Calculated band gaps of crystals that contain tellurium

The table lists band gaps for 6 crystals that contain tellurium, calculated with MN12-SX in VASP 6.6.1. Relaxation of the structures had been done earlier, with r2SCAN. The mean atomic mass is not a calculated result but follows from the formula.

\begin{tabular}{lrrr}
\hline
crystal & structure & mean atomic mass (u) & band gap (eV) \\
\hline
HgTe & zinc blende & 164.1 & 0.000 \\
Zn2CdTeSe2 & P3m1 & 88.1 & 0.708 \\
AlGaTe2 & I4/mcm & 88.0 & 1.380 \\
MgZn2TeSe2 & P3m1 & 73.4 & 1.444 \\
AlGaCu2Te2Se2 & C2 & 79.6 & 1.554 \\
Zn2BeTeSe2 & P3m1 & 70.9 & 2.283 \\
\hline
\end{tabular}

No crystal in the table exceeds Zn2BeTeSe2 in band gap (2.283 eV), and none falls below HgTe (0.000 eV). Crystals with a larger band gap tend to have a lower mean atomic mass. An exception: AlGaCu2Te2Se2 has a larger band gap than MgZn2TeSe2 (1.554 eV against 1.444 eV), yet its mean atomic mass is higher (79.6 u against 73.4 u).